## Crystals of space group P4mm: computed minimum direct gaps

The following minimum direct gaps of 9 crystals of space group P4mm were calculated with SIESTA at the optB88-vdW level. The crystal structures were relaxed beforehand with PBEsol. Unlike the other columns, the mean atomic mass follows directly from the formula.

```
crystal,mean atomic mass (u),minimum direct gap (eV)
HfTiRu2O8,46.37,0.97
CaSn3Pb2O9,63.64,1.78
ZrTi2Pb3O9,63.50,2.13
Ba2SrTi3O9,43.32,2.29
ZrSn2Pb3O9,72.95,2.36
Ba2HfTiO6,59.70,2.55
CaTi3Pb2O9,49.47,2.66
ZrHf2Pb3O9,80.92,2.70
CaZr3Pb2O9,58.14,3.18
```

The minimum direct gap and the mean atomic mass show no clear relation in this table.

These results do not tell whether each crystal can be prepared, and some of the structures exist only on paper.